**Crystals of space group Fd-3m: calculated minimum optical phonon frequency, mean nearest-neighbour distance and formation energy**

I ran SevenNet-l3i5 calculations in SevenNet for 11 crystals of space group Fd-3m, and the table gives the minimum optical phonon frequency, mean nearest-neighbour distance and formation energy that came out of them.

| crystal | min. optical phonon at Γ (cm⁻¹) | mean nearest-neighbour distance (Å) | formation energy (eV/atom) |
|---|---|---|---|
| Sc2Hf2O7 | -156 | 2.1006 | -3.335 |
| Sc2Ti2O7 | -153 | 1.9998 | -3.176 |
| LiSi | -142 | 2.7013 | 0.093 |
| Sc2Sn2O7 | -81 | 2.1012 | -2.388 |
| Cd2Ru2O7 | 55 | 2.0208 | -0.971 |
| LiReO4 | 61 | 1.8084 | -1.779 |
| Sr2NF | 85 | 2.6376 | -1.899 |
| LiZn | 99 | 2.6717 | -0.217 |
| LiIn | 101 | 2.9886 | -0.274 |
| LiGa | 110 | 2.7111 | -0.319 |
| LiAl | 232 | 2.7497 | -0.198 |

On the whole, the mean nearest-neighbour distance is larger where the minimum optical phonon frequency is higher, though not in every case. The tendency does not hold for LiReO4 and Sc2Hf2O7. The minimum optical phonon frequency of LiReO4 is 61 cm⁻¹ and that of Sc2Hf2O7 is -156 cm⁻¹, but the mean nearest-neighbour distance of LiReO4, 1.8084 Å, is smaller than the 2.1006 Å of Sc2Hf2O7. The mean minimum optical phonon frequency is -130 cm⁻¹ for the 3 crystals that contain scandium and 75 cm⁻¹ for all other crystals here. The series LiAl 232 cm⁻¹, LiGa 110 cm⁻¹, LiIn 101 cm⁻¹ differs in a single element, taken from successive rows of one group, and the minimum optical phonon frequency shrinks from each member to the next. Before reading the table, keep in mind that a negative frequency is my way of recording an imaginary one. If a structure shows an imaginary frequency, it is not stable in this form.